Unnamed-code calculations at the r2SCAN level gave the density of states near the Fermi level and Fermi velocity of 13 crystals of three elements shown in the table. Before the calculations, the structures were relaxed using PBEsol. Unlike the other columns, the mean atomic mass is not calculated but taken from the formula.

```
crystal  structure  mean atomic mass (u)  DOS within 0.2 eV of the Fermi level (states/eV per atom)  mean Fermi velocity (×10⁵ m/s)
Al2CoCu     P4/mmm                 44.11                                                        0.3                             7.6
Al2CoIr     P4/mmm                 76.28                                                        0.2                             6.7
TaSiGe2       R-3m                 88.57                                                        0.4                             6.4
TaSiB2        R-3m                 57.66                                                        0.5                             6.0
SiGeSn2        R3m                 84.53                                                        0.2                             4.7
AlCoCu        I4mm                 49.82                                                        0.4                             4.3
Ti2AlCu     I4/mmm                 46.57                                                        1.1                             3.3
FeCoNi        I4mm                 57.82                                                        0.8                             3.3
ZrWC2        P-6m2                 74.77                                                        0.6                             3.1
NbAl2Ni      I-4m2                 51.39                                                        0.8                             3.1
Mn2IrGe      F-43m                 93.68                                                        1.1                             2.7
NiCu2Ir         Cm                 94.50                                                        1.0                             2.5
Fe2NiRu     P4/mmm                 67.86                                                        1.2                             2.1
```

Al2CoCu has the highest Fermi velocity (7.6 ×10⁵ m/s) and Fe2NiRu the lowest (2.1 ×10⁵ m/s). The density of states near the Fermi level and the Fermi velocity tend to change in opposite directions: crystals with a higher density of states near the Fermi level mostly have a lower Fermi velocity.

This does not hold for TaSiGe2 and SiGeSn2: TaSiGe2 has the higher density of states near the Fermi level of the two, 0.4 states/eV per atom compared with 0.2 states/eV per atom, while its Fermi velocity of 6.4 ×10⁵ m/s is higher than the 4.7 ×10⁵ m/s of SiGeSn2. The 4 crystals that contain nickel have a mean Fermi velocity of 2.8 ×10⁵ m/s. For the others, the mean is 5.0 ×10⁵ m/s.